Listed are 12 crystals of two elements. For each, band gap and effective hole mass were calculated with LDA (VWN), using FLEUR MaX-R8.1. All structures had been relaxed beforehand using r2SCAN+D3(BJ).

| crystal | band gap (eV) | hole mass (mₑ) |
|---|---|---|
| PtO2 (CdI2 type) | 1.252 | 2.36 |
| Bi2Te3 (R-3m) | 0.345 | 0.14 |
| BaO (P4/nmm) | 3.466 | 1.59 |
| HgI2 (P4_2/nmc) | 0.951 | 0.42 |
| PbO (P4/nmm) | 1.214 | 2.61 |
| InSe (C2/m) | 0.847 | 0.26 |
| GaSe (C2/m) | 0.596 | 0.29 |
| YCl3 (C2/m) | 4.316 | 1.38 |
| HfSe2 (CdI2 type) | 0.343 | 0.23 |
| HfS2 (CdI2 type) | 0.859 | 0.72 |
| HgI (I4/mmm) | 1.318 | 0.54 |
| HgCl (I4/mmm) | 2.198 | 1.25 |

Crystals with a larger band gap tend to have a larger effective hole mass. YCl3 and PbO do not follow this tendency. The band gap of YCl3 is larger (4.316 eV vs. 1.214 eV), yet its effective hole mass is smaller than that of PbO (1.38 mₑ vs. 2.61 mₑ).